**Calculated work function and maximum atomic spin moment of films that contain niobium**

For 6 films that contain niobium, the work function and maximum atomic spin moment were calculated with PBE using VASP 6.6.1, and the results are given in the table.

\begin{tabular}{lrrrr}
\hline
crystal & crystal structure & film & work function (eV) & max. spin moment of an atom (μB) \\
\hline
NbMnAs2(10-10) & P-3m1 & 6.2 Å & 4.758 & 3.33 \\
NbMnP(010) & Pnma & 3.6 Å & 4.269 & 1.95 \\
Nb3Fe2(110) & – & 12 Å, Fe at the surface & 4.013 & 2.47 \\
Ti3Nb3Se2O10(100) & – & 10 Å, Se at the surface & 5.059 & 0.66 \\
NbVO4(100) & Imm2 & 8.0 Å & 4.292 & 1.72 \\
NbNi2Mo(001) & – & 11 Å, Nb at the surface & 4.167 & 0.03 \\
\hline
\end{tabular}

The maximum atomic spin moment and the work function do not appear to be related in any systematic way here. The largest work function in the table is found for Ti3Nb3Se2O10(100) (5.059 eV), and the smallest work function for Nb3Fe2(110) (4.013 eV).